## Crystals that contain sulfur: computed mean nearest-neighbour distance and density

The following mean nearest-neighbour distance and density of 11 crystals that contain sulfur were calculated with CP2K 2026.2 at the LDA level. The mean atomic mass is not a calculated result but follows from the formula.

```
crystal      structure  mean nearest-neighbour distance (Å)  mean atomic mass (u)  density (g/cm³)
Al2S3            P-3m1                                 2.34                 30.03            2.797
Mg4Te2SeS         Amm2                                 2.57                 57.93            3.397
Ti2CS2          I4/mmm                                 2.20                 34.37            3.534
Mg2SeS          P4/mmm                                 2.65                 39.91            3.538
Al2CuSnS5         P3m1                                 2.41                 44.06            4.182
GeSeS               Cc                                 2.26                 61.22            4.305
Ti2Sn2SeS7        P3m1                                 2.48                 53.05            4.364
Cu3AsSeS3          R3m                                 2.26                 55.09            5.004
Sn4TeSe3S4        P3m1                                 2.65                 80.63            5.644
Sn2Sb4Te5S3         Pm                                 2.82                104.19            6.119
SnPb4TeS4          R3m                                 2.90                120.33            7.811
```

A higher mean atomic mass generally goes with a higher density across these crystals. Compare Mg4Te2SeS with Al2CuSnS5: the mean atomic mass is 57.93 u against 44.06 u, while the density is 3.397 g/cm³ against 4.182 g/cm³, so the density of Mg4Te2SeS is lower despite its higher mean atomic mass.

Mg4Te2SeS is less dense than Al2CuSnS5 although its atoms are heavier. They take up more room, with a volume per atom of 28.3 Å³ against 17.5 Å³, and since density is mean atomic mass divided by volume per atom, this accounts for the difference. The same deviation occurs for GeSeS and Cu3AsSeS3. With a mean atomic mass of 61.22 u against 55.09 u, GeSeS has the higher mean atomic mass, while its density (4.305 g/cm³) is lower than that of Cu3AsSeS3 (5.004 g/cm³). The lower density of GeSeS compared with Cu3AsSeS3 comes from looser packing, not from lighter atoms. The volume per atom is 23.6 Å³ against 18.3 Å³, which outweighs the heavier atoms of GeSeS. The density of SnPb4TeS4, 7.811 g/cm³, is the highest density listed, while that of Al2S3, 2.797 g/cm³, is the lowest density. The 5 crystals that contain tin have a mean density of 5.624 g/cm³, the others one of 3.762 g/cm³.